Maximum zone-centre phonon frequency without LO shift, density and mean nearest-neighbour distance of crystals that contain tellurium from calculation

Using UPET 0.3.1 with PET-OMat-S, the maximum zone-centre phonon frequency without LO shift, density and mean nearest-neighbour distance were calculated for 11 crystals that contain tellurium, and the table below presents them side by side. Calculations like these leave open whether every crystal listed here can be made. Some of them exist only on paper.

| crystal | max. phonon at Γ, no LO shift (cm⁻¹) | density (g/cm³) | mean nearest-neighbour distance (Å) |
|---|---|---|---|
| Na6TeSCl2 (C2) | 280.50 | 2.107 | 2.7375 |
| Be4CdTe5 (I-4m2) | 505.63 | 5.199 | 2.5047 |
| ZnPbTe2 (P3m1) | 169.25 | 5.831 | 2.8248 |
| Cd5Te4Se (C2/m) | 121.20 | 6.832 | 2.9425 |
| Cd2Pb2TeSeS2 (Amm2) | 235.05 | 5.806 | 2.7239 |
| LuTe (rock salt) | 142.32 | 9.106 | 3.0216 |
| Sr2CoTeO6 (I4/m) | 675.87 | 5.848 | 2.1001 |
| Li6SbPTe8 (Amm2) | 335.70 | 4.480 | 2.7467 |
| ZrPbTe3 (P6_3/mmc) | 226.34 | 6.809 | 3.0741 |
| Cd2Hg2Te3Se (Pmmm) | 120.85 | 8.130 | 2.9912 |
| HfPdTe4 (P-3m1) | 189.84 | 7.596 | 2.8041 |

A general trend links the two properties, in that a higher maximum zone-centre phonon frequency without LO shift usually comes with a smaller mean nearest-neighbour distance. Compare ZrPbTe3 with Cd5Te4Se: ZrPbTe3 has the higher maximum zone-centre phonon frequency without LO shift, 226.34 cm⁻¹ against 121.20 cm⁻¹, while its mean nearest-neighbour distance of 3.0741 Å is larger than the 2.9425 Å of Cd5Te4Se. Another case runs against the tendency too. The maximum zone-centre phonon frequency without LO shift of Li6SbPTe8 is higher than that of Cd2Pb2TeSeS2, 335.70 cm⁻¹ as against 235.05 cm⁻¹, but Li6SbPTe8 shows a larger mean nearest-neighbour distance, 2.7467 Å as opposed to 2.7239 Å. Grouping the table in two, the 3 crystals that contain selenium reach a mean maximum zone-centre phonon frequency without LO shift of 159.03 cm⁻¹, and the other crystals one of 315.68 cm⁻¹.